Crystals of space group F-43m: volume per atom and band gap

Calculations with HSE06 in VASP gave the volume per atom and band gap listed here for 11 crystals of space group F-43m.

```
crystal   volume per atom (Å³)  band gap (eV)
ZrSiO4                   23.19            6.4
HfSiO4                   22.77            6.4
SnSiO4                   22.10            5.0
TiSiO4                   20.31            5.9
SiSn6O8                  18.61            2.2
MgZrInIr                 17.79            1.1
LiYbRhSb                 17.69            0.0
LiScRhSb                 16.26            1.2
Li2AlPt                  13.55            0.0
Mn2AlCo                  13.22            0.0
Li2GaRh                  13.13            0.0
```

The band gap and the volume per atom tend to rise together: a larger band gap usually goes with a larger volume per atom. Compare TiSiO4 and SnSiO4: the band gap is 5.9 eV for TiSiO4 and 5.0 eV for SnSiO4, while the volume per atom is 20.31 Å³ and 22.10 Å³. So the crystal with the larger band gap here has the smaller volume per atom.

Replacing one element with the next of its group changes the volume per atom without a steady direction: TiSiO4 20.31 Å³, ZrSiO4 23.19 Å³, HfSiO4 22.77 Å³. The 5 crystals that contain silicon have a mean volume per atom of 21.40 Å³, the others one of 15.27 Å³. Of all entries, ZrSiO4 has the largest volume per atom (23.19 Å³) and Li2GaRh the smallest (13.13 Å³). Calculations of this kind do not show whether all of these crystals can be made. Some exist only on paper.